The table lists the minimum direct gap and ionisation energy of 7 sheets that contain antimony, calculated with HSE06 in VASP 6.6.1. The geometries used here come from earlier relaxations with r2SCAN+D3(BJ).

```
crystal	form	minimum direct gap (eV)	ionisation energy (eV)
Sb2Te3	3 layers	0.6	4.893
Sb2Se3	2 layers	0.7	5.494
Sb6Te7Se2	2 layers	0.8	5.101
BiSbTe2Se	2 layers	0.9	5.268
Sb2TeSe2	turned 180°, Se over Te	1.0	5.531
Bi4Sb2Te9	single layer	1.4	5.464
SbI3	single layer	2.9	6.615
```

The ionisation energy and the minimum direct gap tend to rise together: a higher ionisation energy usually comes with a larger minimum direct gap. Sb2Se3 and BiSbTe2Se go against this tendency. Sb2Se3 has the higher ionisation energy (5.494 eV against 5.268 eV), yet its minimum direct gap is smaller: 0.7 eV against 0.9 eV.